Listed below are the calculated densities of states near the Fermi level of 10 crystals that contain hafnium. The calculations were done with LAK in VASP 6.6.1. All structures were taken from an earlier relaxation with r2SCAN. Unlike the other columns, the mean atomic mass does not come from the calculations but simply from the formula.

| crystal | mean atomic mass (u) | DOS within 0.2 eV of the Fermi level (states/eV per atom) |
|---|---|---|
| Zr2HfTiN4 (P2/m) | 58.10 | 0.38 |
| ZrHf2Ti2N5 (R3m) | 61.40 | 0.34 |
| HfTiSi2 (P2_1/m) | 70.63 | 0.24 |
| HfTi3Ge4 (Pmmm) | 76.58 | 0.44 |
| HfNi2Si (Pmma) | 80.99 | 0.48 |
| Hf3TiAl2C2 (P3m1) | 82.67 | 0.29 |
| ZrHfW2C4 (C2/m) | 85.68 | 0.26 |
| Hf3InN4 (Pm-3m) | 88.29 | 0.30 |
| Hf2TaWC4 (C2/m) | 96.23 | 0.30 |
| HfTaN (P4/nmm) | 124.48 | 0.39 |

We find no clear connection between the density of states near the Fermi level and the mean atomic mass for these crystals. The density of states near the Fermi level is highest for HfNi2Si (0.48 states/eV per atom) and lowest for HfTiSi2 (0.24 states/eV per atom). The 3 crystals that contain carbon have a mean density of states near the Fermi level of 0.28 states/eV per atom, compared with 0.37 states/eV per atom for the remaining crystals.